Using rVV10 within the unnamed code, we calculated the volume per atom, formation energy and density of 11 crystals of space group Cm. The results are collected in the table. The mean atomic mass listed in the table is derived from the composition rather than from the calculations.

```
crystal,mean atomic mass (u),volume per atom (Å³),formation energy (eV/atom),density (g/cm³)
B3As,26.8,13.0,0.6379,3.4
Cd5Ge3O8,56.7,17.3,-1.0276,5.4
InBSbN,65.3,18.8,0.1968,5.8
WMo3Se4S4,76.3,20.0,-0.7575,6.3
WMo3Te5S3,100.5,23.6,-0.4067,7.1
ZrSeS,67.4,24.6,-1.5091,4.5
Ta4Te5S3,121.5,25.4,-0.5799,8.0
WPbSe2S2,102.2,25.5,-0.3414,6.7
Ge6Sn2TeSe6S,81.7,26.4,-0.2897,5.1
As3PTe6,102.1,29.4,0.0454,5.8
Bi3As,175.5,33.2,0.0638,8.8
```

Crystals with a higher mean atomic mass tend to have a higher density. A counterexample is given by Ge6Sn2TeSe6S and InBSbN. With a mean atomic mass of 81.7 u, Ge6Sn2TeSe6S exceeds InBSbN (65.3 u) in this respect, but its density, 5.1 g/cm³, is lower than the 5.8 g/cm³ found for InBSbN. The lower density of Ge6Sn2TeSe6S relative to InBSbN, despite its heavier atoms, follows from the volume per atom: 26.4 Å³ for Ge6Sn2TeSe6S against 18.8 Å³ for InBSbN. Of all entries, Bi3As shows the highest density, 8.8 g/cm³, whereas the density of B3As, 3.4 g/cm³, is the lowest.